The table below lists the change in volume per atom, maximum gap near the Fermi level and distance to the site's neighbours of 10 point defects in crystals that contain arsenic, calculated with PBE in GPAW.

| crystal | crystal structure | defect | change in volume (%) | max. gap near the Fermi level (eV) | mean distance to neighbours (Å) |
|---|---|---|---|---|---|
| AlGa2As3 | Cm | 12.5% Zn, −1.6% biaxial strain in the (10-10) plane | 0.002 | 0.54 | 2.4510 |
| Al3Ga2InAs6 | Cm | Si-doped, cell of 24 atoms | −0.169 | 0.55 | 2.4777 |
| Zr2Fe2AsI | R3m | Ge-doped, cell of 24 atoms | 0.384 | 0.56 | 2.7821 |
| Al3InAs3P | R3m | S-doped, cell of 48 atoms | −0.048 | 0.60 | 2.4897 |
| Al5GaAs6 | P3m1 | 5% Si | −0.144 | 0.63 | 2.4432 |
| Ba2NaLiAs2 | P-62m | Sb-doped, cell of 36 atoms | 1.550 | 0.68 | 3.4157 |
| AlIn2AsP2 | P3m1 | C-doped, cell of 24 atoms | −3.737 | 0.76 | 2.1751 |
| Al3SbAs2 | I-4m2 | Ge-doped, cell of 30 atoms | −1.372 | 1.03 | 2.4862 |
| AlAs | zinc blende | S-doped, cell of 32 atoms | −0.920 | 1.37 | 2.4839 |
| Al2AsP | R3m | Se-doped, cell of 28 atoms | 0.539 | 1.41 | 2.5743 |

There is a tendency for the change in volume per atom to increase along with the distance to the site's neighbours: crystals with a larger distance to the site's neighbours mostly have a larger change in volume per atom. One departure from the trend involves Ge-doped Al3SbAs2 and AlGa2As3 with 12.5% Zn: Ge-doped Al3SbAs2 has the larger distance to the site's neighbours of the two (2.4862 Å versus 2.4510 Å) but the smaller change in volume per atom (−1.372 % versus 0.002 %). S-doped AlAs and Al5GaAs6 with 5% Si likewise do not follow the tendency. With 2.4839 Å, the distance to the site's neighbours of S-doped AlAs is larger than the 2.4432 Å of Al5GaAs6 with 5% Si, but its change in volume per atom (−0.920 %) is smaller than that of Al5GaAs6 with 5% Si (−0.144 %). The distance to the site's neighbours ranges from 2.1751 Å for C-doped AlIn2AsP2 to 3.4157 Å for Sb-doped Ba2NaLiAs2. Separating the 3 crystals that contain indium from the others gives mean values of the distance to the site's neighbours of 2.3808 Å and 2.6623 Å, respectively.